### Table of volume per atom and maximum atomic spin moment for crystals that contain oxygen

This table collects calculated volume per atom and maximum atomic spin moment for 11 crystals that contain oxygen, obtained with PBE+U in VASP 6.6.1.

```json
[
  {"crystal": "Li5Mn5Sn2O12 (C2)", "volume per atom (Å³)": 10.61, "max. spin moment of an atom (μB)": 4.60},
  {"crystal": "Mn2Tc2O7 (I4_1/amd)", "volume per atom (Å³)": 11.70, "max. spin moment of an atom (μB)": 4.62},
  {"crystal": "RbLaV2O7 (P4/mmm)", "volume per atom (Å³)": 13.87, "max. spin moment of an atom (μB)": 0.00},
  {"crystal": "MnCuAgO3 (Pnna)", "volume per atom (Å³)": 12.09, "max. spin moment of an atom (μB)": 3.97},
  {"crystal": "Ta2Zn2Ni2O9 (P-3c1)", "volume per atom (Å³)": 11.15, "max. spin moment of an atom (μB)": 1.79},
  {"crystal": "RbCo2Ag7O6 (C2/m)", "volume per atom (Å³)": 16.19, "max. spin moment of an atom (μB)": 2.55},
  {"crystal": "MnSe2O6 (P2_1/c)", "volume per atom (Å³)": 14.74, "max. spin moment of an atom (μB)": 3.15},
  {"crystal": "Zr2Mn2O7 (Ima2)", "volume per atom (Å³)": 13.89, "max. spin moment of an atom (μB)": 4.64},
  {"crystal": "Cs2Co2P2O7 (Imm2)", "volume per atom (Å³)": 17.86, "max. spin moment of an atom (μB)": 2.64},
  {"crystal": "TaCo3Ag2O8 (C2/m)", "volume per atom (Å³)": 12.26, "max. spin moment of an atom (μB)": 2.96},
  {"crystal": "Ba3V2IrO9 (P6_3/mmc)", "volume per atom (Å³)": 13.38, "max. spin moment of an atom (μB)": 0.96}
]
```

The maximum atomic spin moment ranges from 0.00 μB for RbLaV2O7 to 4.64 μB for Zr2Mn2O7. The data give no sign of a clear connection between maximum atomic spin moment and volume per atom. With 4.60 μB and 4.64 μB, the maximum atomic spin moment of Li5Mn5Sn2O12 and Zr2Mn2O7 is almost equal. Their volume per atom differs clearly, 10.61 Å³ for Li5Mn5Sn2O12 and 13.89 Å³ for Zr2Mn2O7. Calculations like these do not tell whether every listed crystal can be made. Some have never been made and exist only on paper.